The table lists the formation energy and electronic permittivity of 10 crystals of three elements, calculated with r2SCAN in the unnamed plane-wave code.

\begin{tabular}{lrrr}
\hline
crystal & structure & formation energy (eV/atom) & electronic relative permittivity \\
\hline
Al2GeSe & I-42d & -0.4389 & 9.2 \\
TaCu3S4 & P-43m & -0.7409 & 5.8 \\
CaMg5N4 & C2 & -0.8493 & 5.7 \\
Tl2ICl & P4/mmm & -0.9734 & 4.7 \\
Al5InN6 & P31m & -1.3558 & 4.6 \\
Rb2SnCl6 & Fm-3m & -1.7596 & 2.7 \\
VGa3O7 & R3m & -2.1993 & 3.9 \\
AlSbO3 & R3m & -2.2356 & 4.7 \\
Mg4ClF7 & Pm & -3.4889 & 2.0 \\
CaLiF3 & cubic perovskite & -3.6580 & 2.3 \\
\hline
\end{tabular}

Where the formation energy was higher, the electronic permittivity was usually higher too. An exception appeared between Rb2SnCl6 and AlSbO3. The formation energy was −1.7596 eV/atom for Rb2SnCl6 and −2.2356 eV/atom for AlSbO3, but the electronic permittivity was 2.7 and 4.7, so the electronic permittivity of Rb2SnCl6 was lower. For the 3 entries that contain aluminium, the mean electronic permittivity came to 6.2. For the others it came to 3.9.